**Computed density of states near the Fermi level and maximum atomic spin moment for films with (0001) faces**

Calculations with PBE, carried out in VASP, provide the density of states near the Fermi level and maximum atomic spin moment of the 13 films with (0001) faces listed in the table below. The crystal structures used in these calculations had previously been relaxed with PBEsol.

<table>
<tr><th>crystal</th><th>crystal structure</th><th>film</th><th>DOS within 0.2 eV of the Fermi level (states/eV per atom)</th><th>max. spin moment of an atom (μB)</th></tr>
<tr><td>Co3Ru(0001)</td><td>P6_3/mmc</td><td>8.0 Å</td><td>1.833</td><td>1.3</td></tr>
<tr><td>Co2Rh3(0001)</td><td>–</td><td>11 Å, Co at the surface</td><td>1.641</td><td>1.9</td></tr>
<tr><td>Ti9Ga2In(0001)</td><td>–</td><td>7 Å, Ga at the surface</td><td>1.424</td><td>0.8</td></tr>
<tr><td>NiPt2(0001)</td><td>CdI2 type</td><td>6.5 Å</td><td>1.338</td><td>1.0</td></tr>
<tr><td>Co(0001)</td><td>P6_3/mmc</td><td>6.0 Å</td><td>1.275</td><td>1.8</td></tr>
<tr><td>Fe3Ni2(0001)</td><td>R-3m</td><td>8.1 Å</td><td>1.273</td><td>3.0</td></tr>
<tr><td>Ti9InSn2(0001)</td><td>–</td><td>7 Å, Sn at the surface</td><td>1.268</td><td>0.8</td></tr>
<tr><td>Co3Ni2(0001)</td><td>–</td><td>10 Å, Ni at the surface</td><td>1.208</td><td>1.7</td></tr>
<tr><td>Co3Cu2(0001)</td><td>–</td><td>10 Å, Cu at the surface</td><td>0.809</td><td>1.6</td></tr>
<tr><td>Fe2O3(0001)</td><td>R-3c</td><td>6.6 Å</td><td>0.786</td><td>3.5</td></tr>
<tr><td>Fe3Sn(0001)</td><td>P6_3/mmc</td><td>8.5 Å</td><td>0.732</td><td>2.4</td></tr>
<tr><td>VSi2(0001)</td><td>P6_222</td><td>10.6 Å</td><td>0.609</td><td>1.0</td></tr>
<tr><td>VWSi4(0001)</td><td>–</td><td>9 Å, V at the surface</td><td>0.583</td><td>0.8</td></tr>
</table>

There is no evident relation in this table between the density of states near the Fermi level of a crystal and its maximum atomic spin moment. A similar density of states near the Fermi level, 1.275 states/eV per atom for Co(0001) and 1.273 states/eV per atom for Fe3Ni2(0001), does not imply a similar maximum atomic spin moment: the values are 1.8 μB and 3.0 μB.